The maximum atomic spin moment and work function of 21 films with (100) faces were computed with r2SCAN. The unnamed code was used for all runs, and the table shows the results. These calculations start from structures relaxed with a different method, PBEsol.

```
crystal            crystal structure                     film  max. spin moment of an atom (μB)  work function (eV)
YMnAl(100)                    P4/nmm                   10.5 Å                               3.2               3.626
Fe4Ni(100)                         –  12 Å, Fe at the surface                               3.0               3.957
Mn2Fe2Co(100)                   C2/m                    5.7 Å                               3.6               4.009
Ni5Pd(100)                      C2/m                    7.5 Å                               1.0               4.249
CoNiCu(100)                     I4mm                    3.7 Å                               2.0               4.274
Mn4P3Te(100)                       –  10 Å, Te at the surface                               3.0               4.348
Co2Ni3Pd(100)                      –   8 Å, Co at the surface                               2.1               4.357
ScVSn2(100)                   Pmn2_1                    4.2 Å                               2.6               4.371
MnGaNi2(100)                  I4/mmm                    7.5 Å                               4.0               4.464
Mn2PtRuP2(100)                Pmn2_1                    3.6 Å                               3.9               4.496
Co3B(100)                       Pnma                    7.6 Å                               1.8               4.505
Co4Pd3(100)                     C2/m                   15.6 Å                               2.2               4.550
FeCo2Ni2(100)                   C2/m                   14.2 Å                               3.0               4.578
Mn5Fe3Ru2B10(100)                  –   7 Å, Ru at the surface                               2.9               4.762
CoCu2(100)                      C2/m                   12.2 Å                               1.9               4.887
Fe2Ni(100)                      C2/m                   12.3 Å                               3.0               4.929
FeNi(100)                         C2                    8.1 Å                               3.1               5.005
CoRh(100)                          –   8 Å, Co at the surface                               2.2               5.038
TiVO4(100)                   P-42_1m                    4.6 Å                               0.7               5.487
Mg3Fe3Cl2F10(100)                  –  10 Å, Cl at the surface                               3.5               5.933
VO2(100)                    P4_2/mnm                    6.8 Å                               1.2               5.963
```

Of all crystals in the table, MnGaNi2(100) has the largest maximum atomic spin moment and TiVO4(100) the smallest. The work function does not follow the maximum atomic spin moment in any clear way here. Of the crystals in the table, 3 contain vanadium. They average 1.5 μB in maximum atomic spin moment. The remaining crystals average 2.7 μB.